For 10 crystals that contain indium I calculated the mean nearest-neighbour distance and band gap with r2SCAN, running the calculations in VASP. The table lists the results.

```
crystal,structure,mean nearest-neighbour distance (Å),band gap (eV)
V2InC,P6_3/mmc,2.250,0.0
In7Au4Bi,Amm2,2.842,0.0
Mg10Al3In,Cm,2.881,0.0
MgIn,Amm2,3.074,0.0
LiIn2Ir,Heusler,2.809,0.0
In5As4P,Imm2,2.611,0.2
AlIn2BAs4,Pmm2,2.333,0.5
Al3InSb2AsP,Pmm2,2.513,0.9
YSc2In2N5,Immm,2.286,1.5
ScInO3,R3m,2.088,2.8
```

In this table MgIn reaches the largest mean nearest-neighbour distance, 3.074 Å, while ScInO3 has the smallest mean nearest-neighbour distance, 2.088 Å. The band gap and the mean nearest-neighbour distance tend to run against each other: where the band gap is larger, the mean nearest-neighbour distance is mostly smaller. Against this tendency, the mean nearest-neighbour distance of In5As4P (2.611 Å) is larger than that of V2InC (2.250 Å), although In5As4P has a larger band gap (0.2 eV against 0.0 eV).